We calculated the net spin moments per atom of 19 crystals that contain oxygen with PBE, using Quantum ESPRESSO 7.5, and collected the results in the table. All structures had first been relaxed with a separate method, LDA. The formula alone determines the mean atomic mass, so that column is not a result of the calculations.

| crystal | net moment per atom (μB) | mean atomic mass (u) |
|---|---|---|
| VCrO4 (Cmmm) | 0.50 | 27.82 |
| ScTiO3 (R3c) | 0.17 | 28.16 |
| VFeO4 (Cmmm) | 0.25 | 28.46 |
| Sr2TiMnO6 (Fm-3m) | 0.30 | 37.40 |
| TiV2WO8 (Cmmm) | 0.28 | 38.47 |
| YFeO3 (R-3c) | 0.43 | 38.55 |
| SrFeSO2 (P4/mmm) | 0.71 | 41.50 |
| AuRuC2O6 (R-3) | 0.10 | 41.81 |
| HfTiMn2O6 (R3) | 0.00 | 43.22 |
| La2MnAlO6 (P4/mmm) | 0.34 | 45.57 |
| In2CuGeO6 (P-6m2) | 0.11 | 46.18 |
| SrRuO3 (cubic perovskite) | 0.32 | 47.34 |
| SrRuO3 (I4/mcm) | 0.33 | 47.34 |
| HfVO4 (Pmc2_1) | 0.16 | 48.90 |
| Sr2RuSnO6 (I4/m) | 0.20 | 49.10 |
| SrFe2PbO6 (P4/mmm) | 0.68 | 50.25 |
| Sr2RuPbO6 (I4/m) | 0.22 | 57.95 |
| CrPdSeO (Cm) | 0.00 | 63.35 |
| CoPt3O6 (Cmmm) | 0.30 | 74.02 |

Sorting by mean atomic mass does not sort the crystals by net spin moment per atom in any clear way, so the two seem unrelated in this table. For SrFeSO2 the mean atomic mass is 41.50 u and the net spin moment per atom 0.71 μB. For AuRuC2O6 these are 41.81 u and 0.10 μB: nearly the same mean atomic mass, clearly different net spin moment per atom. Take the 4 crystals that contain iron. Their mean net spin moment per atom is 0.52 μB, against 0.22 μB for the others.